## Computed volume per atom and density of selected crystals that contain germanium

The table below lists the volume per atom and density of 19 crystals that contain germanium, as calculated with WC in SIESTA 5.4.2.

<table>
<tr><th>crystal</th><th>structure</th><th>volume per atom (Å³)</th><th>density (g/cm³)</th></tr>
<tr><td>GeSnTe2</td><td>P4/mmm</td><td>29.19</td><td>6.4</td></tr>
<tr><td>Si3Ge</td><td>P3m1</td><td>21.01</td><td>3.1</td></tr>
<tr><td>Ge2TeS</td><td>Pm</td><td>24.62</td><td>5.1</td></tr>
<tr><td>Ge3N2O3</td><td>Cmc2_1</td><td>11.17</td><td>5.5</td></tr>
<tr><td>Mn3Ge</td><td>Cu3Au type</td><td>11.78</td><td>8.4</td></tr>
<tr><td>Ge5Sn</td><td>P3m1</td><td>25.44</td><td>5.2</td></tr>
<tr><td>Si5GeN8</td><td>F-43m</td><td>8.66</td><td>4.5</td></tr>
<tr><td>MgGe3O4</td><td>P2_1/m</td><td>13.31</td><td>4.8</td></tr>
<tr><td>Ge9Sn</td><td>R3m</td><td>24.68</td><td>5.2</td></tr>
<tr><td>LaAlGe</td><td>P4/nmm</td><td>22.54</td><td>5.9</td></tr>
<tr><td>GeSnC2</td><td>P-4m2</td><td>14.16</td><td>6.3</td></tr>
<tr><td>Ge6TeSe5</td><td>C2/m</td><td>23.32</td><td>5.7</td></tr>
<tr><td>TiGe3O8</td><td>P3m1</td><td>22.26</td><td>2.4</td></tr>
<tr><td>GeSb2S4</td><td>I-4m2</td><td>22.96</td><td>4.6</td></tr>
<tr><td>Mg2Ge5SnO8</td><td>Pm</td><td>13.71</td><td>5.0</td></tr>
<tr><td>SiGe3O8</td><td>C2/m</td><td>9.21</td><td>5.6</td></tr>
<tr><td>Ti2GeO6</td><td>C222</td><td>18.90</td><td>2.6</td></tr>
<tr><td>Ge2Sb2Se5</td><td>Cm</td><td>26.10</td><td>5.5</td></tr>
<tr><td>Ge3SnSe4</td><td>C2/m</td><td>23.41</td><td>5.8</td></tr>
</table>

Of all entries, the density is highest for Mn3Ge and lowest for TiGe3O8, the values being 8.4 g/cm³ and 2.4 g/cm³ respectively. No consistent relation between the density and the volume per atom can be seen in these data. Density is obtained by dividing the mean atomic mass by the volume per atom. For masses in u and volumes in Å³, the quotient times 1.6605 yields g/cm³. With almost equal density, namely 5.7 g/cm³ for Ge6TeSe5 and 5.6 g/cm³ for SiGe3O8, the two crystals nevertheless show a clear difference in volume per atom: 23.32 Å³ and 9.21 Å³.